We report the volume per atom, formation energy and density of states near the Fermi level of 13 crystals that contain copper. Each value was calculated with PBE, as implemented in VASP 6.6.1.

```
crystal,structure,volume per atom (Å³),formation energy (eV/atom),DOS within 0.2 eV of the Fermi level (states/eV per atom)
CuPbP2,I-42d,22.920,0.1431,0.513
Cu3AsSe4,I-42m,22.237,-0.1549,0.387
CuSe,wurtzite,20.814,-0.1160,0.799
InCu2Ag,P4/mmm,15.934,0.0460,0.281
Al3CuPt,P-3m1,15.796,-0.6160,0.175
Al3CuPt,P3m1,15.791,-0.6015,0.206
TiCu,Pmma,14.377,-0.0659,1.107
Ti2NiCu3W2,I4mm,14.037,0.0764,1.050
Cu3SeC,Pmmm,13.939,0.5201,0.758
AlCu2Pt2,I4/mmm,13.753,-0.5327,0.217
AlCu2Pt,R-3m,13.380,-0.4518,0.288
Co7Cu3,P3m1,11.221,0.0747,0.791
LiCuRu2O6,R32,10.168,-1.0416,0.729
```

In this table, the formation energy and the volume per atom vary largely independently of each other. Crystals that contain selenium, 3 in number, have a mean volume per atom of 18.997 Å³, whereas the others have one of 14.738 Å³.